## Volume per atom, elastic constant C44 and longitudinal speed of sound of crystals of space group R-3m

For 9 crystals of space group R-3m, volume per atom, elastic constant C44 and longitudinal speed of sound were calculated with PET-MAD-S 1.6 using UPET. The results are tabulated below.

<table>
<tr><th>crystal</th><th>volume per atom (Å³)</th><th>C44 (GPa)</th><th>longitudinal speed of sound (km/s)</th></tr>
<tr><td>Cs2Rb2PI</td><td>54.262</td><td>4</td><td>2.007</td></tr>
<tr><td>Hf5CN4</td><td>11.816</td><td>179</td><td>5.542</td></tr>
<tr><td>Li4AgI5</td><td>27.313</td><td>14</td><td>3.039</td></tr>
<tr><td>Mg3ZnSe4</td><td>20.128</td><td>35</td><td>5.018</td></tr>
<tr><td>Zr2Hf2AsC3</td><td>14.450</td><td>145</td><td>6.199</td></tr>
<tr><td>MgAl</td><td>18.799</td><td>32</td><td>6.467</td></tr>
<tr><td>MgPb3Se4</td><td>27.205</td><td>35</td><td>3.379</td></tr>
<tr><td>VMoC2</td><td>9.660</td><td>185</td><td>7.902</td></tr>
<tr><td>NaYS2</td><td>22.711</td><td>29</td><td>5.425</td></tr>
</table>

The longitudinal speed of sound and the volume per atom largely run against each other: a higher longitudinal speed of sound usually comes with a smaller volume per atom. One exception is MgAl compared with Hf5CN4: its longitudinal speed of sound is higher (6.467 km/s against 5.542 km/s), but its volume per atom is larger (18.799 Å³ against 11.816 Å³). The volume per atom ranges from 9.660 Å³ for VMoC2 to 54.262 Å³ for Cs2Rb2PI.